A table of mean nearest-neighbour distance and density for crystals of space group C2/m that contain oxygen

Below you will find 10 crystals of space group C2/m that contain oxygen, together with their mean nearest-neighbour distance and density. These numbers were calculated using UPET and PET-MAD-S 1.6. The mean atomic mass in the table is not a result of the calculations. It follows directly from the chemical formula.

| crystal | mean atomic mass (u) | mean nearest-neighbour distance (Å) | density (g/cm³) |
|---|---|---|---|
| InAu7O4 | 130 | 2.07 | 11.63 |
| Ba2TaBiO6 | 76 | 2.17 | 8.02 |
| Ti5NbO12 | 29 | 1.95 | 4.54 |
| Ba2LaTaO6 | 69 | 2.18 | 7.10 |
| LuTiClO3 | 51 | 2.07 | 5.85 |
| ZrSiO4 | 31 | 1.75 | 4.17 |
| Na2CO3 | 18 | 1.66 | 2.62 |
| ZrHfSi2Ge4O16 | 36 | 1.86 | 6.20 |
| MgZnO2 | 30 | 2.11 | 5.30 |
| Zn2As2O7 | 36 | 1.74 | 5.00 |

There is a tendency here: the higher the mean atomic mass, the higher the density. It does not hold for every pair. Compared with ZrHfSi2Ge4O16, LuTiClO3 has the higher mean atomic mass (51 u against 36 u), yet its density of 5.85 g/cm³ is lower than the 6.20 g/cm³ of ZrHfSi2Ge4O16.

LuTiClO3 is the less dense of the two even though its atoms are heavier. The reason is that they take up more room: a volume per atom of 14.5 Å³ against 9.7 Å³ for ZrHfSi2Ge4O16. Since density is mean atomic mass over volume per atom, the extra room outweighs the extra mass. The density ranges from 2.62 g/cm³ for Na2CO3 up to 11.63 g/cm³ for InAu7O4.